# Crystals of 5 elements: effective electron mass and band gap

The table lists the effective electron mass and band gap of 7 crystals of 5 elements, calculated with r2SCAN+rVV10 in VASP 6.6.1. Structural relaxation had been carried out beforehand with PBE+D3(BJ). Calculations of this kind do not show whether all of these crystals can be made. Some of them exist only on paper.

```
crystal         structure  electron mass (mₑ)  band gap (eV)
TaVWMoO11             R3m                0.87          1.549
Al2Ga2Te2SeS         P3m1                0.38          1.004
Al3GaTe2SeS          P3m1                0.45          0.964
W3MoTe2Se4S2           Pm                0.55          0.726
Bi2Sb2Te2Se3S          Cm                0.15          0.690
Bi2Sb2Te2Se3S         R3m                0.15          0.663
Bi3Sb4AsTe6Se6         Pm                0.23          0.306
```

A larger effective electron mass usually goes together with a larger band gap in this table. One exception is W3MoTe2Se4S2. Its effective electron mass is larger than that of Al2Ga2Te2SeS (0.55 mₑ against 0.38 mₑ), but its band gap, 0.726 eV, is smaller than that of Al2Ga2Te2SeS, 1.004 eV. Separating the 3 crystals that contain antimony from the others gives mean effective electron masses of 0.18 mₑ and 0.56 mₑ, respectively.